### Crystals of three elements, calculated minimum direct gap and effective electron mass

This table holds calculated minimum direct gap and effective electron mass for 11 crystals of three elements. The calculations used WC and were run in GPAW 26.7.0. The geometries used here come from a prior PBE relaxation. The mean atomic mass is not a calculated result. It follows from the formula.

```
crystal         mean atomic mass (u)  minimum direct gap (eV)  electron mass (mₑ)
YAlO3 (C2/m)                   32.78                      3.9               0.954
KNbO3 (R3m)                    36.00                      3.3               0.901
ScAlO3 (Cc)                    23.99                      4.3               0.625
Ag2Si2O5 (P2)                  39.10                      1.5               0.582
ZnSiCl6 (R-3)                  38.27                      2.2               0.519
ZnSnCl6 (R-3)                  49.60                      1.7               0.514
ScInO3 (R32)                   41.55                      2.9               0.339
Cs3GaP2 (C2/c)                 88.40                      1.2               0.329
K3GaP2 (C2/c)                  41.49                      1.4               0.328
Ga5AsP4 (Cm)                   54.74                      1.2               0.078
Cd6Te5S (Cm)                  112.04                      0.3               0.048
```

Where the mean atomic mass is higher, the minimum direct gap is mostly smaller. The tendency does not hold for ZnSnCl6 and K3GaP2. Here ZnSnCl6 has the higher mean atomic mass, 49.60 u against 41.49 u, but a larger minimum direct gap, 1.7 eV against 1.4 eV. The same happens for ScInO3 and Ag2Si2O5. Of the two, ScInO3 has the higher mean atomic mass (41.55 u vs. 39.10 u). Its minimum direct gap is still larger (2.9 eV vs. 1.5 eV).